### Crystals that contain aluminium: phonon-limited resistivity at 300 K, mean nearest-neighbour distance, electron mean free path at 300 K and density

For 13 crystals that contain aluminium, the phonon-limited resistivity at 300 K, mean nearest-neighbour distance, electron mean free path at 300 K and density were calculated in the unnamed code at the r2SCAN level and are listed in the table.

```
crystal	structure	resistivity from phonons at 300 K (μΩ cm)	mean nearest-neighbour distance (Å)	electron mean free path at 300 K (nm)	density (g/cm³)
Al5Mo	R32	19.17	2.712	11.25	4.22
Al7Pt	Fm-3m	10.26	2.787	8.97	5.20
Ta2Al3Rh	P6_3/mmc	39.74	2.618	4.47	9.93
Al3NiAgIr	P4mm	9.73	2.563	19.80	8.81
Nb4AlSiN2	P-6m2	86.00	2.336	2.67	6.90
AlWC2	P-6m2	8.78	2.025	16.60	8.46
Al4CuIr5	P4/mmm	6.41	2.555	41.20	14.15
AlPt7	Fm-3m	18.07	2.771	4.45	19.21
Hf2Al3Rh	R-3m	26.83	2.719	5.75	8.99
Ti4AlInC2	P-6m2	11.86	2.321	16.82	5.14
Al5Ru	I4/mcm	51.76	2.556	3.80	3.95
Al2Au	antifluorite	5.93	2.603	18.61	7.67
Al5Ag	C2/m	6.33	2.825	12.84	4.13
```

Across the table the phonon-limited resistivity at 300 K ranges from 5.93 μΩ cm for Al2Au to 86.00 μΩ cm for Nb4AlSiN2. Sorting by electron mean free path at 300 K roughly reverses the order by phonon-limited resistivity at 300 K: a longer electron mean free path at 300 K mostly goes with a lower phonon-limited resistivity at 300 K. The tendency does not hold for Al3NiAgIr and Al5Ag. With an electron mean free path at 300 K of 19.80 nm against 12.84 nm, Al3NiAgIr still has a phonon-limited resistivity at 300 K of 9.73 μΩ cm, which is higher than the 6.33 μΩ cm of Al5Ag.